Crystals that contain niobium, volume per atom and formation energy

I calculated the volume per atom and formation energy of 7 crystals that contain niobium with r2SCAN in VASP 6.6.1, and the table below lists the results. Unlike the other columns, the mean atomic mass is not computed but read off the formula.

| crystal | structure | volume per atom (Å³) | mean atomic mass (u) | formation energy (eV/atom) |
|---|---|---|---|---|
| HfNbSi2 | R-3m | 17.91 | 82 | -0.42 |
| Nb4N5 | I4/m | 11.26 | 49 | -1.28 |
| TaNbSi2 | R-3m | 16.92 | 83 | -0.14 |
| TiNb2N3 | P4/mmm | 10.57 | 46 | -1.42 |
| Nb3RuO8 | R-3 | 10.70 | 42 | -2.22 |
| Zr3NbN4 | Pm-3m | 11.73 | 53 | -1.77 |
| Nb2CN | C2/m | 11.07 | 53 | -0.97 |

Where the mean atomic mass is higher, the volume per atom is usually larger too. The rule is not strict. One exception is TaNbSi2: its mean atomic mass is higher than that of HfNbSi2 (83 u against 82 u), yet its volume per atom is smaller (16.92 Å³ against 17.91 Å³).